GLLB-SC calculations in GPAW give the band gap and effective electron mass of the 11 crystals that contain oxygen listed here. Relaxation of the structures was done separately, with PBEsol.

```
crystal,band gap (eV),electron mass (mₑ)
MgGeO3 (C2/m),5.3,0.4
CaWO4 (I4_1/a),6.3,5.0
Al2O3 (C2/m),8.0,0.4
HfTi3O8 (C222),4.5,0.9
HfSnO4 (Pmc2_1),5.3,0.7
RbAlO2 (Fd-3m),7.2,0.4
CsO (Immm),4.7,0.8
AlPO4 (P3_121),9.8,0.6
Zr3HfO8 (Pmm2),7.3,1.1
SrCO3 (Pnma),7.9,1.4
ZrO2 (P4_2/nmc),7.2,1.0
```

In this table, band gap and effective electron mass show no clear relation.